Maximum shift of a host atom, outward shift of the neighbours and density of states near the Fermi level of point defects in crystals that contain lithium

Calculated values of maximum shift of a host atom, outward shift of the neighbours and density of states near the Fermi level for 16 point defects in crystals that contain lithium follow. Method: PBEsol. Program: VASP.

| crystal | crystal structure | defect | max. shift of a host atom (Å) | mean outward shift of neighbours (Å) | DOS within 0.4 eV of the Fermi level (states/eV per atom) |
|---|---|---|---|---|---|
| Li3Ag | Fm-3m | Li-on-Ag antisite, cell of 32 atoms | 0.08 | 0.08 | 0.4 |
| Li2AlAg | F-43m | Ag-on-Li antisite (next to 4 Al and 4 Li), cell of 32 atoms | 0.04 | -0.02 | 0.3 |
| LiAg3 | P6_3/mmc | Li vacancy, cell of 23 atoms | 0.02 | -0.02 | 0.3 |
| LiInO | P4/mmm | Li vacancy, cell of 23 atoms | 0.15 | 0.15 | 0.2 |
| LiYZrHf | P3m1 | Li-on-Zr antisite, cell of 36 atoms | 0.11 | -0.02 | 1.1 |
| LiAg2Sn | Heusler | Sn-on-Ag antisite, cell of 32 atoms | 0.30 | 0.10 | 0.2 |
| Sr4LiMg | I422 | Mg vacancy, cell of 23 atoms | 0.27 | 0.04 | 1.2 |
| LiZn | CsCl type | Zn vacancy, cell of 31 atoms | 0.19 | -0.13 | 0.3 |
| LiMg2Pt | Heusler | Li vacancy, cell of 31 atoms | 0.10 | -0.10 | 0.3 |
| Li3Mg3Ag2 | Amm2 | Mg vacancy (site 2 of 2), cell of 31 atoms | 0.51 | -0.10 | 0.3 |
| Li | bcc | Li vacancy, cell of 53 atoms | 0.20 | -0.20 | 0.5 |
| Ba3LiN | P6_3/mmc | N vacancy, cell of 29 atoms | 0.20 | 0.20 | 1.0 |
| LiFeP | P4/nmm | Fe-on-Li antisite, cell of 24 atoms | 0.09 | -0.02 | 0.6 |
| LiHg | CsCl type | Hg vacancy, cell of 31 atoms | 0.08 | -0.07 | 0.3 |
| LiAl2Rh | I4/mmm | Rh vacancy, +2% biaxial strain in the (001) plane, cell of 31 atoms | 0.06 | 0.05 | 0.4 |
| Li7Sn2 | Cmmm | Li-on-Sn antisite (next to 13 Li and 1 Sn), cell of 36 atoms | 0.14 | 0.07 | 0.2 |

In this table, the outward shift of the neighbours does not follow the maximum shift of a host atom in any clear way. The maximum shift of a host atom ranges from 0.02 Å for the Li vacancy in LiAg3 to 0.51 Å for the Mg vacancy in Li3Mg3Ag2.